The table below lists the density of states near the Fermi level and work function of 10 films that contain nickel, as calculated with PBE in SIESTA 5.4.2. The structural parameters on which these values rest were obtained in an earlier relaxation with PBEsol.

| crystal | crystal structure | film | DOS within 0.2 eV of the Fermi level (states/eV per atom) | work function (eV) |
|---|---|---|---|---|
| Ni5Pd(100) | C2/m | 15.1 Å | 1.7 | 4.125 |
| Ni2Pt(001) | Immm | 11.6 Å | 1.6 | 4.003 |
| AlNi(10-10) | R-3m | 5.5 Å | 0.7 | 4.145 |
| LuNi2B2C(100) | I4/mmm | 6.9 Å | 0.5 | 4.036 |
| In3NiPd(11-20) | P3m1 | 6.7 Å | 0.5 | 4.115 |
| NiCuAg4Sn2(100) | – | 9 Å, Cu at the surface | 0.5 | 4.515 |
| AlGaNiPd(110) | P4mm | 6.2 Å | 0.5 | 4.598 |
| NiAs2(100) | Pnnm | 11.8 Å | 0.3 | 4.638 |
| NiPdSiGe(110) | Pmm2 | 4.6 Å | 0.3 | 4.576 |
| Ni2Pd3PtSi3(010) | Amm2 | 15.9 Å | 0.3 | 4.550 |

At the upper end of the work function values stands NiAs2(100), with 4.638 eV. At the lower end stands Ni2Pt(001), with 4.003 eV. For most pairs of crystals in the table, the one with the higher density of states near the Fermi level has the smaller work function. An exception is AlNi(10-10) compared with LuNi2B2C(100): its density of states near the Fermi level is higher, 0.7 states/eV per atom against 0.5 states/eV per atom, yet its work function, 4.145 eV, is larger than the 4.036 eV of LuNi2B2C(100).